**Table of effective electron mass and elastic constant C33 for crystals that contain scandium**

Using PBEsol in the unnamed plane-wave code, we calculate the effective electron mass and elastic constant C33 for each of 10 crystals that contain scandium. The table shows the values.

| crystal | electron mass (mₑ) | C33 (GPa) |
|---|---|---|
| ScZrTaO6 (P4_2nm) | 1.37 | 450 |
| Sc6AsN5 (P31m) | 1.11 | 107 |
| ScCuSe2 (I-42d) | 1.07 | 79 |
| YScCO (P6_3mc) | 0.78 | 238 |
| LaSc2BiO6 (R3) | 0.68 | 149 |
| ScAgO2 (R-3m) | 0.59 | 357 |
| ScAlInN3 (P-3m1) | 0.52 | 449 |
| KMgScN2 (P-4m2) | 0.40 | 69 |
| Sc4InN5 (R-3m) | 0.36 | 407 |
| ScInCdO4 (R3m) | 0.24 | 234 |

Of all entries, ScZrTaO6 shows the highest elastic constant C33 (450 GPa) and KMgScN2 the lowest elastic constant C33 (69 GPa). The elastic constant C33 does not follow the effective electron mass in any clear way in this set. Averaged over the 3 crystals that contain indium, the elastic constant C33 is 363 GPa, against 207 GPa for the remaining crystals.